### Volume per atom and density of crystals of space group I-4m2 that contain nitrogen, calculated values

Using VASP 6.6.1 at the PBEsol level, I obtained the volume per atom and density of 16 crystals of space group I-4m2 that contain nitrogen, as listed below. I did not calculate the mean atomic mass. It is fixed by the chemical formula alone.

| crystal | mean atomic mass (u) | volume per atom (Å³) | density (g/cm³) |
|---|---|---|---|
| Al2BN3 | 17.80 | 8.8 | 3.34 |
| Zr2HfNbN4 | 63.73 | 11.3 | 9.33 |
| Ta2Nb2SiN2 | 86.26 | 13.7 | 10.44 |
| Hf2TiNbN4 | 69.22 | 10.7 | 10.77 |
| Ta4CN2 | 109.12 | 11.8 | 15.34 |
| LiNb2InN4 | 45.45 | 10.6 | 7.14 |
| YSc2BN4 | 30.71 | 11.2 | 4.54 |
| Mg4AsNCl2 | 32.13 | 17.6 | 3.03 |
| ZrHfCN | 73.93 | 12.0 | 10.21 |
| B7Sb2N5 | 27.80 | 9.2 | 5.01 |
| Ti2Al3N3O4 | 23.56 | 10.7 | 3.65 |
| HfMoN | 96.15 | 13.1 | 12.18 |
| Zr2HfAlN4 | 55.49 | 11.0 | 8.35 |
| Ta2Nb2CN2 | 83.96 | 11.8 | 11.79 |
| WMoN | 97.93 | 11.9 | 13.71 |
| Ga3B2N5 | 30.08 | 8.9 | 5.60 |

I find the largest volume per atom for Mg4AsNCl2 (17.6 Å³) and the smallest for Al2BN3 (8.8 Å³). Crystals with a larger volume per atom mostly have a higher mean atomic mass as well. The tendency does not hold for Mg4AsNCl2 and Ta4CN2: although the volume per atom of Mg4AsNCl2 (17.6 Å³) is larger than that of Ta4CN2 (11.8 Å³), the mean atomic mass of Mg4AsNCl2 (32.13 u) is lower than that of Ta4CN2 (109.12 u). I cannot tell from these calculations whether every crystal here can actually be made. Some of them are known only on paper.